This brief covers 17 crystals that contain vanadium. The density and mean nearest-neighbour distance in the table come from my SevenNet-l3i5 calculations in SevenNet. Unlike the other columns, the mean atomic mass follows from the formula alone.

| crystal | structure | mean atomic mass (u) | density (g/cm³) | mean nearest-neighbour distance (Å) |
|---|---|---|---|---|
| HfV2O6 | C222 | 41.8 | 3.3 | 1.82 |
| TiVO4 | Pc | 27.1 | 4.3 | 1.91 |
| V3CrO8 | Immm | 27.7 | 4.4 | 1.92 |
| Li2TaVO6 | P4/m | 34.2 | 5.3 | 2.00 |
| TiVC2 | P4/mmm | 30.7 | 5.3 | 2.12 |
| V4P2C | P-62m | 39.7 | 5.6 | 2.14 |
| V2CoNiSi2 | P-4m2 | 45.9 | 5.6 | 2.33 |
| TiV3Co4Si4 | Pm | 45.7 | 6.2 | 2.35 |
| ZrVP | Pnma | 57.7 | 6.2 | 2.53 |
| V6SiGe | Pm-3 | 50.8 | 6.3 | 2.40 |
| NbVC | P3m1 | 52.0 | 6.8 | 2.07 |
| BiVO4 | Cmmm | 54.0 | 6.9 | 2.00 |
| Ti2VMo2N5 | R3m | 40.9 | 7.0 | 2.09 |
| VCo2PdSi2 | P2_1/m | 55.2 | 7.4 | 2.34 |
| VGeSn | Fdd2 | 80.8 | 7.5 | 2.68 |
| HfV2C3 | C2/m | 52.7 | 8.6 | 2.11 |
| VCo2PtSi2 | P2_1/m | 70.0 | 9.4 | 2.35 |

For density, the range runs from 3.3 g/cm³ for HfV2O6 up to 9.4 g/cm³ for VCo2PtSi2. As a rule, the mean atomic mass is higher where the density is higher, with some exceptions.

Ti2VMo2N5 and ZrVP do not fit the tendency. With 7.0 g/cm³ against 6.2 g/cm³, Ti2VMo2N5 has the higher density, while its mean atomic mass of 40.9 u is lower than the 57.7 u of ZrVP. ZrVP is the less dense crystal despite its heavier atoms. The reason is its volume per atom, 15.409 Å³ compared with 9.702 Å³ for Ti2VMo2N5, which more than offsets the extra mass. I note that VCo2PdSi2 and VGeSn are close in density, 7.4 g/cm³ versus 7.5 g/cm³, yet far apart in mean atomic mass, 55.2 u versus 80.8 u. Averaged over the 5 crystals that contain oxygen, the density is 4.8 g/cm³, against 6.8 g/cm³ for the rest.